We use GPAW 26.7.0 to calculate, with r2SCAN, the electron affinity, surface energy and minimum direct gap of 10 films with (100) faces. The table collects the results.

| crystal | crystal structure | film | electron affinity (eV) | surface energy (J/m²) | minimum direct gap (eV) |
|---|---|---|---|---|---|
| Cs2PdI6(100) | I4/mmm | 17.7 Å | 5.51 | 0.13 | 0.666 |
| NaBF4(100) | Cmcm | 10.2 Å | 0.98 | 0.14 | 9.010 |
| CdHg4S5(100) | Imm2 | 8.3 Å | 4.69 | 0.28 | 1.200 |
| K5Br2Cl3(100) | C2/m | 19.9 Å | 2.14 | 0.35 | 4.471 |
| Zn2CdSeS2(100) | I-4m2 | 9.9 Å | 3.86 | 0.47 | 2.170 |
| In3As2P(100) | I-4m2 | 6.4 Å | 4.45 | 0.66 | 1.216 |
| AlIn2As3(100) | I-4m2 | 6.3 Å | 4.61 | 0.70 | 1.086 |
| ZrSe2(100) | Pca2_1 | 13.3 Å | 3.23 | 0.80 | 1.302 |
| HfGeO4(100) | Cmmm | 9.7 Å | 6.82 | 1.24 | 1.194 |
| SnO2(100) | Pbcn | 4.7 Å | 6.36 | 1.82 | 1.915 |

We find the largest minimum direct gap for NaBF4(100), at 9.010 eV, and the smallest minimum direct gap for Cs2PdI6(100), at 0.666 eV. The minimum direct gap and the electron affinity mostly move in opposite directions in this table. The tendency fails for SnO2(100) against AlIn2As3(100): the minimum direct gap of SnO2(100) is larger (1.915 eV versus 1.086 eV), and still its electron affinity is larger (6.36 eV versus 4.61 eV). In3As2P(100) and HfGeO4(100) have nearly the same minimum direct gap, 1.216 eV and 1.194 eV, yet their electron affinity differs clearly: 4.45 eV against 6.82 eV.